## Calculated shear modulus and Debye temperature of crystals that contain strontium

In this exercise we examine 10 crystals that contain strontium. The table reports their shear modulus and Debye temperature, each calculated with rigid-ion Morse as implemented in LAMMPS 22 Jul 2025.

| crystal | shear modulus (GPa) | elastic Debye temperature (K) |
|---|---|---|
| Ba2SrO3 (Cmcm) | 29.3 | 276.9 |
| BaSr5O6 (P-62m) | 35.2 | 329.9 |
| BaSr3Sn4O12 (Im-3m) | 91.1 | 518.0 |
| Sr3TiO5 (I4/mcm) | 35.6 | 367.8 |
| Sr4CaO5 (I4/m) | 45.0 | 400.2 |
| BaSrZrTiO6 (P4/nmm) | 89.5 | 553.4 |
| SrZrO3 (P4/mbm) | 98.9 | 588.6 |
| SrO (zinc blende) | 5.3 | 142.2 |
| Ba3SrZr2O8 (Amm2) | 55.2 | 402.6 |
| BaSr2Zr3O9 (Cmmm) | 101.4 | 579.1 |

A higher shear modulus is generally accompanied by a higher Debye temperature in this table. The tendency does not hold in every case. Compare BaSr3Sn4O12 and BaSrZrTiO6: the former has the higher shear modulus (91.1 GPa against 89.5 GPa), but its Debye temperature is lower (518.0 K against 553.4 K). The mean Debye temperature is 530.9 K among the 4 crystals that contain zirconium and 339.2 K among the rest.